The numbers below are calculated, not measured. They give volume per atom and formation energy for 8 crystals that contain manganese, from PBE+U runs in VASP. The mean atomic mass isn't a calculated result. It follows from the formula.

| crystal | structure | volume per atom (Å³) | mean atomic mass (u) | formation energy (eV/atom) |
|---|---|---|---|---|
| MnGaNiO4 | Imma | 10.93 | 35.34 | −1.796 |
| MnSiO3 | C2/c | 12.11 | 26.20 | −2.784 |
| MnPd2O4 | I4_1/amd | 12.48 | 47.40 | −1.065 |
| MnCr2Se2O10 | C2/m | 13.71 | 31.79 | −1.455 |
| Ba2Mn5Ge3O18 | P-6 | 14.96 | 37.69 | −2.064 |
| Ba3MnRhO6 | C2/c | 15.61 | 60.53 | −2.446 |
| K3MnCuO4 | Cmcm | 17.93 | 33.31 | −1.596 |
| Gd3MnAlS7 | P6_3 | 21.32 | 64.84 | −1.907 |

In this set, formation energy and volume per atom look unrelated. For formation energy, MnPd2O4 is at the top with −1.065 eV/atom. MnSiO3 is at the bottom with −2.784 eV/atom.